**Crystals of space group Fm-3m compared by formation energy, volume per atom and density**

Using GPAW with PBE, formation energy, volume per atom and density were calculated for 9 crystals of space group Fm-3m. The table gives the results. Mean atomic masses come from the formulas, not from the calculations. PBE usually gives volumes slightly larger than measured, and so densities slightly too low.

| crystal | formation energy (eV/atom) | volume per atom (Å³) | density (g/cm³) | mean atomic mass (u) |
|---|---|---|---|---|
| Sc7ZrN8 | -1.931 | 11.49 | 4.68 | 32 |
| HfMnF6 | -3.235 | 17.94 | 4.02 | 43 |
| Sr2ZrHfO6 | -3.276 | 14.40 | 6.24 | 54 |
| BaSn2PbO6 | -1.751 | 14.24 | 7.91 | 68 |
| TiTl2AgF6 | -2.239 | 18.58 | 6.06 | 68 |
| Cs2TaNbS6 | -0.973 | 24.04 | 5.06 | 73 |
| In3Sn | 0.015 | 27.61 | 6.96 | 116 |
| BaSrSn6 | -0.370 | 29.99 | 6.49 | 117 |
| AgPb3 | 0.128 | 28.43 | 10.65 | 182 |

A larger volume per atom tends to come with a higher mean atomic mass in this set. Not every pair fits. HfMnF6 has 17.94 Å³ for the volume per atom and BaSn2PbO6 has 14.24 Å³, but the mean atomic mass of HfMnF6 (43 u) is lower than that of BaSn2PbO6 (68 u).